# Crystals of three elements: maximum zone-centre phonon frequency without LO shift and minimum optical phonon frequency

The table lists the maximum zone-centre phonon frequency without LO shift and minimum optical phonon frequency of 17 crystals of three elements, all calculated with PET-OMat-S in UPET 0.3.1.

```
crystal                max. phonon at Γ, no LO shift (cm⁻¹)  min. optical phonon at Γ (cm⁻¹)
Hf2Si3N5 (I4/mmm)                                       737                           -313.6
PtWO4 (P2/c)                                            692                            -69.6
Ta4VC5 (Immm)                                           675                             82.7
HfNbC2 (P4/mmm)                                         599                            185.2
HfTi4N5 (Immm)                                          584                            129.6
YInN2 (P3m1)                                            520                            101.0
Al4NiCu3 (R3)                                           355                             99.7
AlCoCu2 (P3m1)                                          334                             96.2
TiAl2Ru3 (P-3m1)                                        317                            148.2
TaAl2Ni (I4/mmm)                                        314                             40.6
AlNiCu2 (P4/mmm)                                        307                            166.0
In3As2P (Imm2)                                          292                             53.8
CoNiCu (C2/m)                                           280                            105.9
TiCu2Ag (Heusler)                                       234                            144.6
Cd2TeS (P-4m2)                                          221                             42.8
HfMoSi (half-Heusler)                                   213                             99.7
NiCuTe2 (P-3m1)                                         170                             86.5
```

The minimum optical phonon frequency ranges from -313.6 cm⁻¹ for Hf2Si3N5 up to 185.2 cm⁻¹ for HfNbC2. For these crystals, there is no evident connection between the maximum zone-centre phonon frequency without LO shift and the minimum optical phonon frequency. The mean minimum optical phonon frequency is -27.7 cm⁻¹ for the 3 crystals that contain nitrogen and 91.6 cm⁻¹ for those that do not.

When reading the phonon frequencies below, treat each negative number as an imaginary frequency. Its presence means that the structure is not stable in this form.